**Band gaps of crystals of four elements**

For 14 crystals of four elements, the band gaps shown below come from calculations with HSE06@PBE, run in GPAW. The structures themselves come from an earlier relaxation with PBEsol. Of all the numbers in the table, only the mean atomic mass is fixed by the formula instead of calculated. Some of these crystals exist only on paper, and calculations of this kind cannot show which of them can be made.

| crystal | mean atomic mass (u) | band gap (eV) |
|---|---|---|
| Si2GeSnO8 (Pm) | 31.3 | 4.204 |
| NaSr2ClO6 (Fm-3m) | 33.0 | 3.178 |
| CaHfAl2O6 (I-42m) | 36.9 | 4.988 |
| Sr2NbAlO6 (P4/mmm) | 39.1 | 2.542 |
| MgZn2CdO4 (P2/m) | 41.4 | 2.235 |
| MgHf2ZnO6 (R3) | 54.3 | 6.330 |
| RbNaLi2Se4 (P-3m1) | 54.8 | 1.419 |
| Sr2ZrPbO6 (P4mm) | 57.0 | 2.292 |
| Cs2NaGaCl6 (R-3m) | 57.1 | 4.670 |
| AlGa3In8P12 (P1) | 63.6 | 1.683 |
| Ga4SbAsP2 (Pmm2) | 67.2 | 1.144 |
| LiIn2AgSe4 (I-4) | 82.5 | 1.695 |
| Ge3SnTe2Se2 (Cm) | 93.7 | 0.577 |
| Bi2Sb2Te5Se (Cm) | 137.8 | 0.328 |

Looking at band gap alone, MgHf2ZnO6 leads with 6.330 eV, and Bi2Sb2Te5Se trails with 0.328 eV. By and large, the larger the band gap, the lower the mean atomic mass. Not every pair fits. With a band gap of 6.330 eV, MgHf2ZnO6 is ahead of NaSr2ClO6 at 3.178 eV, but its mean atomic mass of 54.3 u is higher than the 33.0 u of NaSr2ClO6. On average, the band gap comes to 1.005 eV for the 4 crystals that contain selenium, and to 3.327 eV for the rest.